Films that contain zirconium compared by mean nearest-neighbour distance and surface energy

The table collects calculated mean nearest-neighbour distance and surface energy for 12 films that contain zirconium. The method was rigid-ion Morse, and the program LAMMPS.

```
crystal,crystal structure,film,mean nearest-neighbour distance (Å),surface energy (J/m²)
ZrO2(001),P2_1/c,5.2 Å,2.032,2.24
ZrGeO4(010),P2_1/c,7.0 Å,1.831,2.21
ZrZnO3(11-20),R3c,7.9 Å,1.998,2.17
CaZrO3(100),Pnma,5.8 Å,2.103,1.99
BaSrZr2O6(100),I-42m,8.8 Å,2.171,1.95
SrZrO3(001),Pnma,8.7 Å,2.152,1.86
ZrSiO4(100),I-4m2,3.7 Å,1.760,1.64
ZrTiO4(100),C2/m,10.1 Å,1.959,1.63
Sr2ZrSnO6(100),I4/m,5.8 Å,2.098,1.61
Sr2ZrTiO6(100),I4/m,5.7 Å,2.030,1.52
CaSc2ZrO6(010),P2_1/c,7.7 Å,2.059,1.31
Zr2SiSnO8(100),I-4m2,6.8 Å,1.847,1.21
```

Looking down the column for surface energy, we find the highest value for ZrO2(001) (2.24 J/m²) and the lowest for Zr2SiSnO8(100) (1.21 J/m²). Ordering the crystals by surface energy does not bring any evident order to their mean nearest-neighbour distance.